Calculated mean nearest-neighbour distance, band gap and effective electron mass of crystals of space group Pm

The mean nearest-neighbour distance, band gap and effective electron mass of 12 crystals of space group Pm were computed with PBEsol. VASP was used for all runs, and the table shows the results.

| crystal | mean nearest-neighbour distance (Å) | band gap (eV) | electron mass (mₑ) |
|---|---|---|---|
| Mg3Zn5Se8 | 2.4656 | 1.6 | 0.13 |
| NaLiSc2Hf4O12 | 2.0388 | 4.1 | 1.62 |
| K2NaTaNb2O9 | 2.0755 | 1.9 | 0.45 |
| Mg2Ge5SnO8 | 1.9683 | 1.0 | 0.48 |
| BaSn2PbO6 | 2.1656 | 1.0 | 0.22 |
| MgCd7Te2Se2S4 | 2.5682 | 0.3 | 0.09 |
| BaSrTi2O6 | 2.0645 | 2.0 | 0.64 |
| BaSrIn2As2 | 2.8948 | 0.3 | 0.35 |
| Al5InSb2As4 | 2.5138 | 0.5 | 0.10 |
| Si2SnN4 | 1.7747 | 2.1 | 0.38 |
| MgZn7Cd2Te10 | 2.6483 | 1.0 | 0.08 |
| Al2GaBN4 | 1.7372 | 3.7 | 0.34 |

As a tendency, the mean nearest-neighbour distance is smaller in crystals whose band gap is larger. An exception to the trend: K2NaTaNb2O9 has a larger band gap than Mg2Ge5SnO8 (1.9 eV against 1.0 eV), but a larger mean nearest-neighbour distance (2.0755 Å against 1.9683 Å).